Table of formation energy, mean nearest-neighbour distance and band gap for crystals that contain zinc

I ran PBEsol+D3(BJ) calculations in VASP 6.6.1 for 9 crystals that contain zinc, and the table collects the resulting formation energy, mean nearest-neighbour distance and band gap. Keep in mind that the average atomic mass is simply worked out from the formula and involves no calculation of the crystal.

```
crystal            formation energy (eV/atom)  mean atomic mass (u)  mean nearest-neighbour distance (Å)  band gap (eV)
Mg3ZnSi2O8 (R-3m)                      -2.742                  23.0                                 1.78          3.765
Mg3ZnSn2O8 (R-3m)                      -2.219                  36.0                                 2.00          1.237
ZnIn2SnO6 (P-6m2)                      -1.543                  51.0                                 2.03          0.000
ZnBeS2 (P-4m2)                         -0.990                  34.6                                 2.15          2.868
Zn2In2S5 (R3m)                         -0.697                  57.9                                 2.36          0.307
Zn5TeSe4 (I-4m2)                       -0.533                  77.0                                 2.44          1.105
ZnCdAsBr (R3m)                         -0.212                  83.2                                 2.47          0.000
ZnGeN2 (P-6m2)                          0.554                  41.5                                 1.86          0.000
ZnSnN2 (P-6m2)                          0.627                  53.0                                 1.97          0.000
```

On the whole, the formation energy goes down as the band gap goes up: where the band gap is larger, the formation energy is usually lower. The trend does not hold everywhere. Zn5TeSe4 has a larger band gap than ZnIn2SnO6 (1.105 eV vs. 0.000 eV), and still its formation energy (-0.533 eV/atom) is higher than that of ZnIn2SnO6 (-1.543 eV/atom). Band gaps calculated with PBEsol+D3(BJ) are usually smaller than measured ones.